### Results for crystals that contain cobalt: transverse speed of sound and maximum zone-centre phonon frequency without LO shift

For 17 crystals that contain cobalt, the transverse speed of sound and maximum zone-centre phonon frequency without LO shift were calculated with PET-OMat-S in UPET 0.3.1 and are given below.

```
crystal      structure  transverse speed of sound (km/s)  max. phonon at Γ, no LO shift (cm⁻¹)
LaGa2Co           Cmcm                               1.7                                 218.2
VCo2         CdI2 type                               1.9                                 254.7
Co2NiRu3         P-3m1                               2.0                                 253.8
ZrCoGe2         Pmc2_1                               2.4                                 259.1
Fe2CoCu           Pmmm                               2.5                                 278.6
FeCoNiPt          Pmmm                               2.8                                 239.3
FeCo2Ni           P3m1                               2.8                                 280.5
CoNi6Pt         P4/mmm                               2.9                                 269.8
FeCo3Ni3Pd        P4mm                               2.9                                 263.4
Co2NiIr         P4/mmm                               3.0                                 236.0
Co10NiIr          P3m1                               3.1                                 287.0
Co3C              R-3c                               3.1                                 638.1
TiCo6Si3Sn3       P3m1                               3.1                                 381.0
AlCo3Ni4          P2/m                               3.1                                 350.1
Co4Ru2WMo         Amm2                               3.3                                 266.9
SrCo3O4          Pm-3m                               3.4                                 576.9
FeCo2NiB4         Amm2                               4.3                                 713.8
```

Crystals with a higher transverse speed of sound tend to have a higher maximum zone-centre phonon frequency without LO shift as well. Co2NiIr has a higher transverse speed of sound than Fe2CoCu, 3.0 km/s against 2.5 km/s, but a lower maximum zone-centre phonon frequency without LO shift, 236.0 cm⁻¹ against 278.6 cm⁻¹. This runs against the trend.